For 15 crystals of space group P-1 we calculated the shear modulus, bulk modulus, mean nearest-neighbour distance and formation energy with PET-OMAD-S in UPET, and the table collects the results.

| crystal | shear modulus (GPa) | bulk modulus (GPa) | mean nearest-neighbour distance (Å) | formation energy (eV/atom) |
|---|---|---|---|---|
| HfTa2Nb2C5 | 154.40 | 277.52 | 2.214 | -0.7558 |
| Sc2Al3GaN6 | 159.60 | 220.83 | 2.058 | -1.3123 |
| CuIr | 51.59 | 216.66 | 2.425 | 0.4505 |
| Sc3Al2InN6 | 135.19 | 197.92 | 2.105 | -1.3700 |
| TaNbRe2Si8 | 142.91 | 197.61 | 2.616 | -0.4870 |
| YSc4Al4InN10 | 135.38 | 194.11 | 2.109 | -1.4376 |
| Hf4ZnAl4Ga2Ag | 77.84 | 117.35 | 2.725 | -0.4207 |
| RuAs4 | 71.44 | 111.87 | 2.431 | -0.1868 |
| Si4GeC | 67.07 | 109.38 | 1.995 | 0.0966 |
| ReSb4 | 36.06 | 80.22 | 2.638 | 0.1834 |
| ZrHfPb4 | 20.26 | 73.27 | 3.065 | -0.0140 |
| Pd2PtSnTe4 | 17.47 | 57.62 | 2.638 | -0.2564 |
| In2AuSb2 | 10.88 | 56.82 | 2.868 | -0.0525 |
| WSnTe2Se2 | 15.04 | 27.47 | 2.631 | -0.1311 |
| La3GeI5 | 5.20 | 14.40 | 3.025 | -1.3090 |

The bulk modulus is highest for HfTa2Nb2C5 (277.52 GPa) and lowest for La3GeI5 (14.40 GPa). As a rough pattern, crystals with a higher bulk modulus also tend to have a higher shear modulus, though not every pair follows it.

One pair that breaks the pattern is CuIr and YSc4Al4InN10. The bulk modulus of CuIr is 216.66 GPa and that of YSc4Al4InN10 is 194.11 GPa, yet the shear modulus of CuIr, 51.59 GPa, is lower than the 135.38 GPa of YSc4Al4InN10. Take Sc2Al3GaN6 and CuIr, with bulk modulus values of 220.83 GPa and 216.66 GPa. Those are nearly the same, but the shear modulus comes out as 159.60 GPa for Sc2Al3GaN6 and 51.59 GPa for CuIr. If we split the table, the 3 crystals that contain nitrogen average 204.29 GPa in bulk modulus, and the others average 111.68 GPa.